Using PBE in VASP 6.6.1, we calculated the minimum direct gap and formation energy of 12 crystals that contain cadmium, and the results are listed below. Unlike the other columns, the mean atomic mass comes straight from the formula rather than from the calculations.

| crystal | minimum direct gap (eV) | formation energy (eV/atom) | mean atomic mass (u) |
|---|---|---|---|
| Li2CdSiO4 (C222_1) | 2.9 | -2.180 | 27.30 |
| CdSiGeSnO7 (P1) | 2.2 | -1.855 | 40.35 |
| HfCdO3 (Cm) | 2.2 | -2.437 | 67.78 |
| Y2CdS4 (I-42d) | 1.8 | -1.629 | 59.78 |
| MgIn4CdO8 (F-43m) | 1.4 | -1.662 | 51.71 |
| ZnCdSeS (I2_12_12_1) | 1.0 | -0.678 | 72.21 |
| Cd6SeS5 (P3m1) | 0.7 | -0.628 | 76.14 |
| Mg3Zn3Cd2O8 (P3m1) | 0.7 | -1.756 | 38.87 |
| BeCd2Te2Se (P3m1) | 0.5 | -0.439 | 94.67 |
| Cd5TeS4 (I-4m2) | 0.5 | -0.577 | 81.79 |
| CdGePN (P3m1) | 0.4 | 0.111 | 57.51 |
| Zn5Cd3O8 (Pm) | 0.2 | -1.254 | 49.51 |

A larger minimum direct gap mostly comes with a lower formation energy in this table, though not in every case. Exceptions exist. Take BeCd2Te2Se: its minimum direct gap, 0.5 eV, is larger than that of Zn5Cd3O8, 0.2 eV. Yet its formation energy, -0.439 eV/atom, is higher than that of Zn5Cd3O8, -1.254 eV/atom.

Y2CdS4 also breaks the pattern relative to Mg3Zn3Cd2O8. With 1.8 eV, its minimum direct gap is larger than the 0.7 eV of Mg3Zn3Cd2O8, while its formation energy is higher, at -1.629 eV/atom compared with -1.756 eV/atom. The 6 crystals that contain oxygen have a mean minimum direct gap of 1.6 eV. The rest average 0.8 eV.